The values in the following table are volume per atom and density for 11 crystals with the rutile structure, all computed with r2SCAN in VASP 6.6.1.

| crystal | volume per atom (Å³) | density (g/cm³) |
|---|---|---|
| ZnF2 | 11.55 | 4.96 |
| Ta2N | 13.58 | 15.32 |
| PbS2 | 26.70 | 5.62 |
| PbF2 | 20.43 | 6.64 |
| PtSe2 | 21.92 | 8.91 |
| PbSe2 | 30.97 | 6.53 |
| InSe2 | 27.89 | 5.41 |
| SnTe2 | 35.66 | 5.80 |
| Sn2P | 28.02 | 5.30 |
| ZrSi2 | 23.75 | 3.44 |
| BiSe2 | 31.83 | 6.38 |

The highest density in the table belongs to Ta2N (15.32 g/cm³), the lowest to ZrSi2 (3.44 g/cm³). Sorting by volume per atom does not bring the densities into any recognisable order. For reference: density equals mean atomic mass over volume per atom. If the mass is in u and the volume in Å³, a factor of 1.6605 converts the result to g/cm³.